Results for single layers that contain tellurium: mean nearest-neighbour distance, energy above the bulk and minimum direct gap

For this report I calculated the mean nearest-neighbour distance, energy above the bulk and minimum direct gap of 7 single layers that contain tellurium with optB88-vdW, using CP2K, and the results are collected in the table.

```
crystal     mean nearest-neighbour distance (Å)  energy above the bulk (J/m²)  minimum direct gap (eV)
BiSbTeSe2                                 2.960                           0.4                     1.16
GeSb2Te2S2                                2.843                           0.7                     0.51
BiSbTe2Se                                 3.070                           0.4                     1.11
WTeS                                      2.551                           0.5                     1.48
MoTe2                                     2.774                           0.4                     0.95
PbBi2Te4                                  3.195                           0.4                     1.32
GeBiSbTe4                                 3.046                           0.4                     0.58
```

The minimum direct gap ranges from 0.51 eV for GeSb2Te2S2 to 1.48 eV for WTeS. Comparing the energy above the bulk with the minimum direct gap, I did not see a consistent pattern in these crystals. The 4 crystals that contain antimony have a mean minimum direct gap of 0.84 eV, while the others have a mean of 1.25 eV.